For this table we took 12 crystals that contain nickel and ran SevenNet-l3i5 calculations in SevenNet to get their volume per atom and formation energy.

```
crystal             volume per atom (Å³)  formation energy (eV/atom)
NiAuSn8 (C222)                     24.80                      −0.092
FeNiSn2 (P6/mmm)                   17.96                      −0.170
HfNiSi2 (Pmma)                     14.88                      −0.545
FeNi2S4 (spinel)                   14.72                      −0.390
Al3Ni2 (P-3m1)                     13.81                      −0.647
Al7Ni5Pt2 (P2/m)                   12.86                      −0.747
Ti3Ni5 (Im-3m)                     12.47                      −0.346
Al3CoNiRu (P-3m1)                  12.38                      −0.686
Ni3W2Si (P6_3/mmc)                 12.27                      −0.316
Fe3NiP4 (Pm)                       11.45                      −0.627
CoNi (R-3m)                        10.73                      −0.029
NiB (Cmcm)                          8.04                      −0.260
```

We looked for a link between volume per atom and formation energy and, for these crystals, did not find a clear one. Of all the crystals, NiAuSn8 had the largest volume per atom, 24.80 Å³, and NiB had the smallest volume per atom, 8.04 Å³. Ti3Ni5 had a volume per atom of 12.47 Å³ and Al3CoNiRu one of 12.38 Å³, nearly equal, yet the formation energy of Ti3Ni5 was −0.346 eV/atom and that of Al3CoNiRu was −0.686 eV/atom.